Table of mean nearest-neighbour distance and density for crystals of space group Cm

Calculated values (PBE, CP2K) of the mean nearest-neighbour distance and density for 8 crystals of space group Cm follow. The mean atomic mass column follows directly from each formula.

```
crystal	mean nearest-neighbour distance (Å)	density (g/cm³)	mean atomic mass (u)
Na2Pt4Se3S3	2.5056	7.10	96.62
Sc3AlB2N6	1.7168	2.93	22.29
Hf5P2CN2	2.2755	11.52	99.44
Ti4Nb4C5	2.1377	6.19	47.93
OsWP4	2.2698	9.36	82.99
Si2GeSn	2.4800	4.12	61.88
Sc2AlGaO6	1.9129	4.11	28.26
Ag2As2Se3S3	2.4042	4.36	69.87
```

Mean nearest-neighbour distance ranges from 1.7168 Å for Sc3AlB2N6 to 2.5056 Å for Na2Pt4Se3S3. Crystals with a higher mean atomic mass mostly have a larger mean nearest-neighbour distance as well. Hf5P2CN2 and Si2GeSn do not fit. The mean atomic mass is higher for Hf5P2CN2 (99.44 u against 61.88 u), while the mean nearest-neighbour distance of Hf5P2CN2 is smaller (2.2755 Å against 2.4800 Å).